### Computed mean nearest-neighbour distance and band gap of crystals that contain oxygen

The table below lists the mean nearest-neighbour distance and band gap of 18 crystals that contain oxygen, all calculated with revTPSS in VASP.

| crystal | structure | mean nearest-neighbour distance (Å) | band gap (eV) |
|---|---|---|---|
| HfO2 | P4_2/nmc | 2.067 | 4.663 |
| ZrHf3O8 | P-42m | 2.066 | 4.472 |
| HfO2 | P4_2/mnm | 2.087 | 4.023 |
| ZrO2 | rutile | 2.111 | 3.685 |
| Sr2ScNbO6 | I4/m | 2.143 | 3.007 |
| ScInO3 | R32 | 2.117 | 2.811 |
| Li2O | Pn-3m | 1.801 | 2.754 |
| AlGa2InO6 | R3 | 1.944 | 2.587 |
| HfSnO4 | Cmmm | 2.081 | 2.409 |
| MgGaInO4 | R3m | 1.995 | 2.061 |
| SrTiO3 | I4/mcm | 2.109 | 1.985 |
| CaTiO3 | cubic perovskite | 2.100 | 1.971 |
| Mg2SnO4 | spinel | 2.022 | 1.967 |
| Ba2ZrTiO6 | P4/mmm | 2.187 | 1.899 |
| ZrSiO4 | Cmmm | 1.858 | 1.455 |
| MgCdO2 | P4/mmm | 2.275 | 0.309 |
| IrO2 | rutile | 1.972 | 0.000 |
| WO2 | rutile | 1.979 | 0.000 |

Compare HfO2 (P4_2/mnm) with CaTiO3. The mean nearest-neighbour distance is almost equal (2.087 Å against 2.100 Å), while the band gap is 4.023 eV for the one and 1.971 eV for the other. Knowing the mean nearest-neighbour distance of a crystal in this table tells us little about its band gap. Averaged over the 4 crystals that contain hafnium, the band gap comes to 3.892 eV. For the remaining crystals the mean is 1.892 eV.

A calculation of this kind does not establish that each crystal can be made, and some of these are known only on paper.